For 12 crystals of space group P6_3/mmc, mean nearest-neighbour distance, formation energy, maximum zone-centre phonon frequency without LO shift and minimum optical phonon frequency were calculated with PET-OMat-S using UPET. The results are tabulated below.

| crystal | mean nearest-neighbour distance (Å) | formation energy (eV/atom) | max. phonon at Γ, no LO shift (cm⁻¹) | min. optical phonon at Γ (cm⁻¹) |
|---|---|---|---|---|
| NbVN2 | 2.1223 | −1.036 | 650 | 126.0 |
| Al3Rh | 2.5225 | −0.643 | 370 | 80.4 |
| TiZnSn | 2.7565 | −0.105 | 187 | 58.1 |
| Hf2AlN | 2.4215 | −1.109 | 526 | 52.9 |
| Mg2PtSn | 2.7240 | −0.554 | 300 | 52.3 |
| Hf2ZnC | 2.4457 | −0.609 | 591 | 35.6 |
| Ti2AlSn | 2.8640 | −0.168 | 323 | 34.8 |
| Ga2GeC | 2.3389 | 0.540 | 387 | 10.1 |
| Ga2CS | 2.2991 | 0.320 | 456 | −25.0 |
| CdCuP | 2.5144 | 0.035 | 287 | −53.3 |
| Ir2CS | 2.2747 | 0.690 | 398 | −100.4 |
| GaSiN2 | 1.7795 | 0.099 | 1073 | −122.4 |

The highest formation energy is found for Ir2CS and the lowest formation energy for Hf2AlN, at 0.690 eV/atom and −1.109 eV/atom. Crystals with a higher minimum optical phonon frequency mostly have a lower formation energy. The trend does not hold for TiZnSn and Hf2ZnC. With 58.1 cm⁻¹ against 35.6 cm⁻¹, the minimum optical phonon frequency of TiZnSn is higher, while its formation energy, −0.105 eV/atom against −0.609 eV/atom, is higher. The mean formation energy is 0.320 eV/atom for the 3 crystals that contain gallium and −0.389 eV/atom for the remainder.

The phonon frequencies below include negative values for imaginary modes. These indicate that the structure is not stable in this form.